Table of longitudinal speed of sound, bulk modulus and Young's modulus for crystals that contain silicon

The table below lists longitudinal speed of sound, bulk modulus and Young's modulus for 14 crystals that contain silicon, calculated with SevenNet-l3i5 in SevenNet 0.13.0.

```json
[
  {"crystal": "TaReSi2Pb2", "structure": "C2/m", "longitudinal speed of sound (km/s)": 3.79, "bulk modulus (GPa)": 128.7, "Young's modulus (GPa)": 111},
  {"crystal": "Si7Ge3", "structure": "Cm", "longitudinal speed of sound (km/s)": 6.62, "bulk modulus (GPa)": 83.9, "Young's modulus (GPa)": 110},
  {"crystal": "Ni3RuSi4", "structure": "Pm", "longitudinal speed of sound (km/s)": 6.25, "bulk modulus (GPa)": 176.0, "Young's modulus (GPa)": 149},
  {"crystal": "TiSi4C5", "structure": "R3m", "longitudinal speed of sound (km/s)": 8.88, "bulk modulus (GPa)": 175.4, "Young's modulus (GPa)": 173},
  {"crystal": "Zr5AlSiC3", "structure": "R3m", "longitudinal speed of sound (km/s)": 6.73, "bulk modulus (GPa)": 144.4, "Young's modulus (GPa)": 207},
  {"crystal": "SiCO4", "structure": "Cc", "longitudinal speed of sound (km/s)": 6.41, "bulk modulus (GPa)": 44.8, "Young's modulus (GPa)": 105},
  {"crystal": "PtSi4", "structure": "Ccce", "longitudinal speed of sound (km/s)": 4.93, "bulk modulus (GPa)": 118.0, "Young's modulus (GPa)": 82},
  {"crystal": "ZrSi", "structure": "Pnma", "longitudinal speed of sound (km/s)": 6.39, "bulk modulus (GPa)": 134.5, "Young's modulus (GPa)": 177},
  {"crystal": "CdSi2SnO6", "structure": "C2/c", "longitudinal speed of sound (km/s)": 5.35, "bulk modulus (GPa)": 87.0, "Young's modulus (GPa)": 97},
  {"crystal": "TiSiN2O", "structure": "Cc", "longitudinal speed of sound (km/s)": 7.91, "bulk modulus (GPa)": 116.3, "Young's modulus (GPa)": 114},
  {"crystal": "ZrTiSi2", "structure": "Pmc2_1", "longitudinal speed of sound (km/s)": 7.06, "bulk modulus (GPa)": 142.9, "Young's modulus (GPa)": 194},
  {"crystal": "Ta4Si7Ge", "structure": "Imm2", "longitudinal speed of sound (km/s)": 6.16, "bulk modulus (GPa)": 239.3, "Young's modulus (GPa)": 232},
  {"crystal": "CoPdSi2", "structure": "Pmc2_1", "longitudinal speed of sound (km/s)": 5.59, "bulk modulus (GPa)": 158.0, "Young's modulus (GPa)": 115},
  {"crystal": "Hf4Si2GeSnO16", "structure": "P-4m2", "longitudinal speed of sound (km/s)": 6.48, "bulk modulus (GPa)": 200.9, "Young's modulus (GPa)": 197}
]
```

Young's modulus is highest for Ta4Si7Ge (232 GPa) and lowest for PtSi4 (82 GPa). Young's modulus and bulk modulus tend to rise together: where Young's modulus is higher, bulk modulus is usually higher. An exception: Si7Ge3 has a Young's modulus of 110 GPa against 82 GPa for PtSi4, so the higher value, but a bulk modulus of 83.9 GPa against 118.0 GPa, which is lower. Of the crystals, 3 contain zirconium. Their Young's modulus averages 193 GPa, against 135 GPa for the remainder.